### Calculated layer spacing and minimum direct gap of sheets that contain iodine

For each of 7 sheets that contain iodine, the table lists the layer spacing and minimum direct gap. These are computed values, obtained with LDA as implemented in SIESTA.

| crystal | form | layer spacing (Å) | minimum direct gap (eV) |
|---|---|---|---|
| HfIN | 2 layers | 10.318 | 2.064 |
| ZrIN | 2 layers | 9.158 | 1.102 |
| YIO | 2 layers | 8.960 | 3.634 |
| PbI2 | parallel, I over I | 7.683 | 2.562 |
| CdI2 | parallel, I over I | 7.500 | 2.578 |
| MgI2 | 3 layers | 6.699 | 3.937 |
| MgIBr | 2 layers | 6.328 | 3.520 |

In most cases, the crystals with a larger minimum direct gap are those with a smaller layer spacing. Compare YIO with CdI2. The minimum direct gap of YIO is larger (3.634 eV against 2.578 eV), while its layer spacing is larger (8.960 Å against 7.500 Å), contrary to the tendency. No crystal in the table exceeds the layer spacing of HfIN, which is 10.318 Å, and none falls below that of MgIBr, which is 6.328 Å.